### Worked example: formation energy, density and mean nearest-neighbour distance of crystals that contain gallium

We start from a table of 21 crystals that contain gallium. The columns give the formation energy, density and mean nearest-neighbour distance, which were obtained from PBE calculations run in Quantum ESPRESSO 7.5. Unlike the other columns, the mean atomic mass was not calculated with the method above but worked out from the formula. Keep in mind that some of these crystals exist only on paper, and calculations of this kind cannot tell us whether all of them can be made.

```
crystal	structure	formation energy (eV/atom)	density (g/cm³)	mean nearest-neighbour distance (Å)	mean atomic mass (u)
La2ScGaO6	P4/mmm	-2.95	6.4	2.129	49
Y2GaInO6	P-6m2	-2.60	5.6	2.081	46
Sc5GaN6	P-62m	-1.53	4.0	2.090	32
YSc4GaN6	P2/m	-1.51	4.9	2.239	35
GaBiO3	R-3c	-1.41	9.0	2.078	65
GaBi3O6	R3	-1.22	8.7	2.135	79
YAlGaN3	P3m1	-0.79	5.7	2.182	38
ScGa3N4	P-6m2	-0.57	5.4	2.008	39
ScGa2InN4	P-42m	-0.55	5.5	2.030	44
Al4Ga4P7N	Cm	-0.47	3.3	2.271	39
Ga3AsP2	Cc	-0.40	4.4	2.398	58
Ga8As3P5	Pm	-0.38	4.4	2.400	59
GaAgTe2	I-42d	-0.28	5.7	2.712	108
Al2Ga2Sb2AsP	Pm	-0.26	4.3	2.492	68
AlGa3Sb2As2	P3m1	-0.24	4.9	2.545	79
Ga4Sb3As	P-43m	-0.19	5.3	2.597	90
GaInSb2	P3m1	-0.11	5.4	2.742	107
GaIn3N4	Pm	-0.02	6.6	2.073	59
GaSbAsP	R3m	-0.02	4.2	2.517	74
Ga3Ag2	P-3m1	0.05	7.2	2.701	85
Ga3InSb3N	R3m	0.08	5.7	2.327	88
```

Comparing the columns, crystals with a higher mean atomic mass mostly have a larger mean nearest-neighbour distance as well. An exception appears with GaBiO3 and Al4Ga4P7N. Although GaBiO3 has the higher mean atomic mass (65 u against 39 u), its mean nearest-neighbour distance of 2.078 Å is smaller than the 2.271 Å of Al4Ga4P7N. Likewise, compare GaIn3N4 with YSc4GaN6. Although GaIn3N4 has the higher mean atomic mass of the two (59 u against 35 u), its mean nearest-neighbour distance is smaller (2.073 Å against 2.239 Å). The mean nearest-neighbour distance ranges from 2.008 Å for ScGa3N4 up to 2.742 Å for GaInSb2.